**The work function and mean nearest-neighbour distance of films with (0001) faces**

Listed below are 8 films with (0001) faces together with their work function and mean nearest-neighbour distance, as calculated in GPAW at the PBEsol level.

```
crystal         crystal structure                     film  work function (eV)  mean nearest-neighbour distance (Å)
BiSb3(0001)                     –  15 Å, Bi at the surface               3.752                                 2.94
AlGa2Pt2(0001)                  –  10 Å, Al at the surface               4.155                                 2.57
GeSb3(0001)                     –  15 Å, Ge at the surface               4.658                                 2.84
Cu(0001)                      hcp                   12.3 Å               4.957                                 2.52
Ti(0001)                      hcp                   18.3 Å               4.519                                 2.78
TaGe2(0001)                     –   9 Å, Ge at the surface               4.412                                 2.61
WSi2(0001)                 P6_222                    6.6 Å               4.389                                 2.52
Te(0001)                        –  14 Å, Te at the surface               4.654                                 2.84
```

We find no clear pattern linking the mean nearest-neighbour distance to the work function in this set. The largest work function in the table belongs to Cu(0001), at 4.957 eV, and the smallest to BiSb3(0001), at 3.752 eV.